The table collects the calculated density of states near the Fermi level and mean nearest-neighbour distance of 14 crystals of space group I4mm, obtained with PBEsol as implemented in VASP 6.6.1. It should be kept in mind that the mean atomic mass follows from the formula and is not a calculated result.

| crystal | DOS within 0.2 eV of the Fermi level (states/eV per atom) | mean atomic mass (u) | mean nearest-neighbour distance (Å) |
|---|---|---|---|
| BaTiCuO4 | 0.1 | 45 | 2.04 |
| TaVWSi6 | 0.3 | 65 | 2.57 |
| HfTa3NbC5 | 0.3 | 87 | 2.22 |
| Hf2MoC2N | 0.3 | 82 | 2.22 |
| BaAg2AsP | 0.4 | 92 | 2.71 |
| GaAuSn | 0.4 | 128 | 2.85 |
| LaNiPtSi2 | 0.4 | 90 | 2.51 |
| In4Ag2Sn | 0.4 | 113 | 3.03 |
| AlGaInSb3 | 0.5 | 96 | 2.74 |
| SrPd2GeAs | 0.5 | 90 | 2.67 |
| Al4CoNiPd2 | 0.5 | 55 | 2.53 |
| LaBC | 0.6 | 54 | 1.81 |
| HfWSe5 | 0.6 | 108 | 2.39 |
| NiCu3Ru | 1.0 | 70 | 2.49 |

In most cases, the mean atomic mass is higher where the mean nearest-neighbour distance is larger. One deviation is seen for TaVWSi6 compared with HfWSe5: the mean nearest-neighbour distance is larger for TaVWSi6 (2.57 Å) than for HfWSe5 (2.39 Å), whereas the mean atomic mass of TaVWSi6 (65 u) is lower than that of HfWSe5 (108 u). A similar mean nearest-neighbour distance does not imply a similar mean atomic mass, as shown by LaNiPtSi2 (2.51 Å, 90 u) and Al4CoNiPd2 (2.53 Å, 55 u). The mean nearest-neighbour distance is largest for In4Ag2Sn (3.03 Å) and smallest for LaBC (1.81 Å). It should be kept in mind that such calculations do not establish whether each of these crystals can be synthesized. Some are known only as computed structures.